**Electron affinity, ionisation energy and band gap of films with (0001) faces**

This table contains 11 films with (0001) faces together with their electron affinity, ionisation energy and band gap, each calculated with HSEsol as implemented in VASP 6.6.1. The structures used in these calculations had previously been relaxed with PBE.

| crystal | crystal structure | film | electron affinity (eV) | ionisation energy (eV) | band gap (eV) |
|---|---|---|---|---|---|
| Al2O3(0001) | R-3c | 4.4 Å | 1.9 | 6.808 | 4.896 |
| Si3N4(0001) | P6_3/m | 7.3 Å | 3.5 | 6.662 | 3.148 |
| Ge(0001) | P6_3/mmc | 13.4 Å, H-capped | 4.0 | 4.748 | 0.726 |
| Ge4H(0001) | – | 13 Å, H-capped, H at the surface | 4.1 | 4.682 | 0.549 |
| Cu3AgO2(0001) | – | 12 Å, O at the surface | 4.3 | 6.314 | 2.019 |
| TlMo3Te3(0001) | P6_3/m | 9.2 Å | 4.4 | 4.854 | 0.476 |
| SiO2(0001) | P3_221 | 9.2 Å | 4.5 | 9.681 | 5.180 |
| Sn3N4(0001) | P6_3/m | 3.5 Å | 4.8 | 6.899 | 2.128 |
| Rh2S3(0001) | R-3c | 7.9 Å | 4.9 | 5.718 | 0.775 |
| Te(0001) | P3_121 | 6.0 Å | 5.2 | 5.978 | 0.733 |
| GeO2(0001) | P3_121 | 5.8 Å | 6.0 | 9.417 | 3.428 |

The highest ionisation energy in the table is found for SiO2(0001), with 9.681 eV. The lowest ionisation energy is that of Ge4H(0001), with 4.682 eV. With some exceptions, the crystals with a larger band gap are also those with a higher ionisation energy. Although the band gap of Al2O3(0001) (4.896 eV) is larger than that of Sn3N4(0001) (2.128 eV), the ionisation energy of Al2O3(0001) (6.808 eV) is lower than that of Sn3N4(0001) (6.899 eV). Grouping the table by whether the crystals contain oxygen gives a mean ionisation energy of 8.055 eV for those 4 crystals and 5.649 eV for the others.